### Minimum direct gap, effective hole mass and lattice parameter a of crystals of space group R3m that contain phosphorus

This table gives calculated values of the minimum direct gap, effective hole mass and lattice parameter a for 11 crystals of space group R3m that contain phosphorus. The calculations used LDA as implemented in SIESTA 5.4.2.

```
crystal      minimum direct gap (eV)  hole mass (mₑ)  a (Å)
Al5As3P2                       2.208            0.28   3.94
ZnAlPS                         2.188            0.36   3.82
Al2AsP                         2.165            0.28   3.93
GaAlP2                         1.843            0.27   3.85
Al3In2AsP4                     1.736            0.25   4.00
Ga3P3H2                        1.395            0.29   3.84
Al3Ga2As3P2                    1.335            0.21   3.93
AlIn4P5                        1.018            0.18   4.08
Al3In2As3P2                    1.002            0.23   4.05
Ga3In2P5                       0.883            0.18   3.95
Al2In3As3P2                    0.670            0.16   4.11
```

On the whole, the effective hole mass and the minimum direct gap rise together: where the effective hole mass is larger, the minimum direct gap is mostly larger too. One counterexample is Ga3P3H2, whose effective hole mass of 0.29 mₑ is larger than that of GaAlP2 (0.27 mₑ), although its minimum direct gap, 1.395 eV, is smaller than the 1.843 eV of GaAlP2. Of the crystals in the table, Al5As3P2 has the largest minimum direct gap at 2.208 eV, and Al2In3As3P2 has the smallest, at 0.670 eV.